Calculated electron affinity and surface energy for films with (010) faces that contain tellurium

Below you'll find electron affinity and surface energy for 6 films with (010) faces that contain tellurium. These are calculated values. I used GPAW with PBEsol.

```
crystal,crystal structure,film,electron affinity (eV),surface energy (J/m²)
RbTlTe(010),Pnma,7.7 Å,2.8,0.21
Mg2ZnHg2Te5(010),Cm,4.5 Å,3.5,0.24
RbHfAgTe3(010),P2_1/m,8.3 Å,3.5,0.33
SnPb2TeSe2(010),Imm2,9.3 Å,3.9,0.24
Ge2TeS(010),Cm,17.9 Å,4.1,0.35
Ge3Te2S(010),Cm,6.1 Å,4.3,0.43
```

Electron affinity and surface energy tend to go together. Where the electron affinity is larger, the surface energy is usually higher too. RbHfAgTe3(010) and SnPb2TeSe2(010) are a counterexample. With 3.9 eV against 3.5 eV, SnPb2TeSe2(010) has the larger electron affinity. But its surface energy is lower: 0.24 J/m², against 0.33 J/m² for RbHfAgTe3(010). Ge3Te2S(010) has the highest surface energy, at 0.43 J/m². RbTlTe(010) has the lowest, at 0.21 J/m².